The table lists the band gaps of 10 crystals that contain oxygen, calculated with PBE in Quantum ESPRESSO. Before these calculations, all structures were relaxed with PBEsol. The mean atomic mass follows directly from the composition and is not a calculated quantity.

```
crystal,band gap (eV),mean atomic mass (u)
LiO (P4_2/mmc),0.00,11.47
WSbO5 (Pnma),0.00,55.09
TiAl3O6 (R3),0.00,22.48
TaO2F (P4_2/mmc),2.17,57.99
HfTiO4 (P2_1/m),3.59,48.39
SiO2 (P2_1),5.61,20.03
FeCoO2 (P3m1),0.00,36.69
Ba3SrBi2O9 (P-3m1),0.31,70.77
BaCaSb4O12 (P-31m),2.99,47.58
WMoO6 (P4mm),0.25,46.97
```

Band gap and mean atomic mass show no consistent trend with respect to each other here.

Measured band gaps are usually larger than those from PBE.